Calculations with PBEsol in GPAW 26.7.0 give the formation energy and density of states near the Fermi level for the 8 crystals of space group P4/mmm in the table below. Note the difference in origin: the mean atomic mass follows from the formula, while the other values were calculated.

```
crystal     formation energy (eV/atom)  mean atomic mass (u)  DOS within 0.2 eV of the Fermi level (states/eV per atom)
Mn5Mo3                           0.131                  70.3                                                      1.368
Ti2ZnAg                         −0.080                  67.2                                                      1.201
LaMg2Mn                          0.228                  60.6                                                      1.021
Hf2NiIr                         −0.642                 152.0                                                      0.819
Zn2AuRe                          0.109                 128.5                                                      0.572
Cu2AgAu                         −0.002                 108.0                                                      0.265
Cs2InAgBr6                      −1.270                  96.8                                                      0.112
Cs2GaAgCl6                      −1.395                  65.6                                                      0.111
```

Of all the crystals in the table, Mn5Mo3 has the highest density of states near the Fermi level, 1.368 states/eV per atom, and Cs2GaAgCl6 the lowest, 0.111 states/eV per atom. Crystals with a higher density of states near the Fermi level mostly have a higher formation energy as well. Ti2ZnAg and Zn2AuRe go against this. Although Ti2ZnAg has the higher density of states near the Fermi level of the two (1.201 states/eV per atom and 0.572 states/eV per atom), its formation energy of −0.080 eV/atom is lower than the 0.109 eV/atom of Zn2AuRe.